For 9 crystals with the cubic perovskite structure, the lattice parameter a, density, bulk modulus and elastic constant C44 listed here were calculated with PET-MAD-S 1.6, using UPET.

| crystal | a (Å) | density (g/cm³) | bulk modulus (GPa) | C44 (GPa) |
|---|---|---|---|---|
| CsMgF3 | 4.192 | 4.83 | 74 | 54.17 |
| NaMoS3 | 4.742 | 3.35 | 93 | 6.81 |
| KTaS3 | 4.840 | 4.63 | 90 | 35.17 |
| TlPbI3 | 6.262 | 5.36 | 17 | 1.66 |
| CsScBr3 | 5.433 | 4.32 | 30 | 13.07 |
| NaMoC3 | 4.066 | 3.83 | 141 | 8.57 |
| KTaSe3 | 5.081 | 5.79 | 72 | 26.58 |
| KTaO3 | 3.994 | 6.99 | 182 | 95.93 |
| CsZnF3 | 4.214 | 5.67 | 76 | 46.91 |

Across the table, the bulk modulus is highest for KTaO3 (182 GPa) and lowest for TlPbI3 (17 GPa). In general, a larger lattice parameter a goes with a lower bulk modulus, though not in every case. One exception is NaMoS3: its lattice parameter a is larger than that of CsMgF3 (4.742 Å against 4.192 Å), yet its bulk modulus, 93 GPa, is higher than that of CsMgF3, 74 GPa. Down the series KTaO3 182 GPa, KTaS3 90 GPa, KTaSe3 72 GPa, the bulk modulus falls at each step.